Listed are 6 scandium-doped crystals with their substitution energy and gap between filled and empty levels, all calculated with PBE as implemented in Quantum ESPRESSO 7.5.

| crystal | crystal structure | defect | substitution energy (eV) | gap between filled and empty levels (eV) |
|---|---|---|---|---|
| Li4TiO4 | Cmcm | Sc-doped, cell of 36 atoms | 2.86 | 0.0 |
| Al5GaP3N3 | Cm | Sc-doped, cell of 36 atoms | −1.10 | 0.3 |
| LuTaO4 | P2/c | Sc-doped, cell of 24 atoms | 0.68 | 4.3 |
| ZrHfO4 | P-4m2 | Sc-doped, cell of 24 atoms | 2.55 | 0.0 |
| TiGeO4 | Cmmm | Sc-doped, cell of 24 atoms | 1.16 | 0.0 |
| AlInO3 | R32 | Sc-doped, cell of 40 atoms | −4.95 | 2.6 |

A larger gap between filled and empty levels generally goes with a lower substitution energy across these crystals. The tendency does not hold for Sc-doped LuTaO4 and Sc-doped Al5GaP3N3. With a larger gap between filled and empty levels (4.3 eV against 0.3 eV), Sc-doped LuTaO4 still has a higher substitution energy (0.68 eV against −1.10 eV). The defects are neutral, and their energies are for atoms exchanged with the pure elements.